We calculate the density of states near the Fermi level and maximum atomic spin moment of 7 point defects in crystals that contain nickel with PBE, using SIESTA 5.4.2, and collect the values in the table below. A relaxation with PBEsol provides the crystal structures used here.

| crystal | crystal structure | defect | DOS within 0.4 eV of the Fermi level (states/eV per atom) | max. spin moment of an atom (μB) |
|---|---|---|---|---|
| MnFe2Ni5 | Cmmm | 25% Al | 0.889 | 2.9 |
| Fe2CoNi | P4/mmm | 25% Ga | 0.886 | 2.5 |
| MnFeCo2Ni4 | Pmm2 | 25% Cu | 0.899 | 3.2 |
| Fe3Ni5PdPt3 | Pmmm | 20% Cu | 0.875 | 3.1 |
| Fe2Co3Ni3 | P-4m2 | 8.33% Al | 0.823 | 2.8 |
| BaHfAl6Ni4 | P6/mmm | Co-doped, cell of 36 atoms | 0.635 | 0.4 |
| NiS2 | Pa-3 | S vacancy, cell of 23 atoms | 0.688 | 0.5 |

MnFeCo2Ni4 with 25% Cu has the highest density of states near the Fermi level in the table, 0.899 states/eV per atom, and Co-doped BaHfAl6Ni4 has the lowest, 0.635 states/eV per atom. In most cases, a crystal with a larger maximum atomic spin moment also has a higher density of states near the Fermi level. Fe3Ni5PdPt3 with 20% Cu and MnFe2Ni5 with 25% Al go against this tendency: Fe3Ni5PdPt3 with 20% Cu has the larger maximum atomic spin moment (3.1 μB against 2.9 μB), yet its density of states near the Fermi level is lower (0.875 states/eV per atom against 0.889 states/eV per atom). The mean density of states near the Fermi level is 0.869 states/eV per atom among the 3 crystals that contain cobalt and 0.772 states/eV per atom among the others.